The table below lists the calculated ionisation energy and minimum direct gap of 6 sheets that contain antimony, obtained with HSEsol in VASP. These values were computed on structures relaxed beforehand with r2SCAN+D3(BJ).

| crystal | form | ionisation energy (eV) | minimum direct gap (eV) |
|---|---|---|---|
| Sb2S3 | single layer | 6.2 | 1.36 |
| InSbS | 4 layers | 5.4 | 1.76 |
| BiSbTe2Se | 2 layers | 5.4 | 0.85 |
| BiSb5Te9 | single layer | 5.4 | 1.23 |
| Sb2Te3 | single layer | 5.3 | 1.21 |
| Sb4Te5Se | 3 layers | 5.0 | 0.52 |

Reading down the column, InSbS has the largest minimum direct gap, 1.76 eV, and Sb4Te5Se the smallest, 0.52 eV. As a rule, though not without exceptions, a larger minimum direct gap goes together with a higher ionisation energy in this table. InSbS runs against this trend. Its minimum direct gap is larger than that of Sb2S3 (1.76 eV against 1.36 eV), yet its ionisation energy is lower (5.4 eV against 6.2 eV).